This page collects 7 crystals that contain oxygen together with their density, volume per atom and band gap, which we calculated with rev-vdW-DF2 using CP2K 2026.2. The mean atomic mass in the table was not calculated but simply worked out from each formula.

```
crystal,mean atomic mass (u),density (g/cm³),volume per atom (Å³),band gap (eV)
MgH2O2 (P-3m1),12,2.4,8.2,4.3
ZrSiO4 (I4_1/a),31,5.1,10.0,4.1
GeO2 (P6_422),35,3.5,16.7,2.9
Nb2O5 (Cmcm),38,4.4,14.3,2.6
GeO (P4/nmm),44,5.0,14.7,1.2
Sr2TaAlO6 (Fm-3m),48,6.7,11.9,3.7
ZrHfO4 (P2_1/c),56,7.3,12.6,3.6
```

As a rule of thumb for this table, a higher density goes along with a higher mean atomic mass, though not in every case. The tendency does not hold for ZrSiO4 and Nb2O5. Although the density of ZrSiO4 is higher (5.1 g/cm³ against 4.4 g/cm³), its mean atomic mass is lower than that of Nb2O5 (31 u against 38 u). The comparison between Nb2O5 and ZrSiO4 shows that heavier atoms do not guarantee a higher density. In Nb2O5 the volume per atom is 14.3 Å³ against 10.0 Å³, which is enough to make it the less dense crystal, as density is mean atomic mass over volume per atom.